Each row holds one of 11 crystals that contain silver. The columns give elastic constant C44 and minimum optical phonon frequency. The values come from calculations with PBEsol in the unnamed code.

| crystal | structure | C44 (GPa) | min. optical phonon at Γ (cm⁻¹) |
|---|---|---|---|
| NiAgRh2 | I4/mmm | 103 | 152.9 |
| AgMo3 | P4/mmm | 102 | 146.4 |
| AlAgPtRu | F-43m | 94 | 137.3 |
| AlCu2Ag | P4mm | 82 | 116.4 |
| NiAg | R-3m | 51 | 114.8 |
| InAgAu | half-Heusler | 2 | 110.3 |
| BaMgAgGe2 | I-4m2 | 50 | 72.1 |
| AgAuSn | I4/mmm | 28 | 39.3 |
| CuAg5Sn6 | P-3m1 | 38 | 37.7 |
| InCd2AgSe4 | I-42m | 21 | 33.6 |
| Cu2AgSbSe4 | I-42m | 25 | 33.2 |

- At 152.9 cm⁻¹, NiAgRh2 has the highest minimum optical phonon frequency in the table. At the other end stands Cu2AgSbSe4, with 33.2 cm⁻¹.
- The table shows a tendency. As the minimum optical phonon frequency grows, the elastic constant C44 mostly grows as well.
- Compare InAgAu with CuAg5Sn6. The minimum optical phonon frequency of InAgAu is higher: 110.3 cm⁻¹ against 37.7 cm⁻¹. The elastic constant C44 of InAgAu is lower: 2 GPa against 38 GPa.